**Electron affinity and minimum direct gap of films with (11-20) faces from calculation**

All values of electron affinity and minimum direct gap in the table refer to 10 films with (11-20) faces and were computed with VASP at the vdW-DF-cx level. The geometries were taken from earlier relaxations performed with r2SCAN.

| crystal | crystal structure | film | electron affinity (eV) | minimum direct gap (eV) |
|---|---|---|---|---|
| SrBi2O6(11-20) | P-31m | 11.1 Å | 6.1 | 0.91 |
| ZnHgTeSe(11-20) | P3m1 | 8.6 Å | 4.5 | 1.06 |
| Cd2SeS(11-20) | P3m1 | 8.4 Å | 4.4 | 1.66 |
| InP(11-20) | wurtzite | 10.4 Å | 4.1 | 1.23 |
| Al3Ga2Sb5(11-20) | R3m | 8.7 Å | 4.1 | 1.14 |
| InBiTe2(11-20) | R-3m | 9.0 Å | 4.0 | 0.45 |
| LiNbO3(11-20) | R3c | 10.3 Å | 3.9 | 3.15 |
| SnPb2Se3(11-20) | P-3m1 | 8.6 Å | 3.7 | 0.97 |
| LiBC(11-20) | P6_3/mmc | 4.1 Å | 3.7 | 0.66 |
| AlBSbN(11-20) | P3m1 | 3.4 Å | 3.3 | 1.69 |

The minimum direct gap does not follow the electron affinity in any evident way across this set. The electron affinity is largest for SrBi2O6(11-20) (6.1 eV) and smallest for AlBSbN(11-20) (3.3 eV).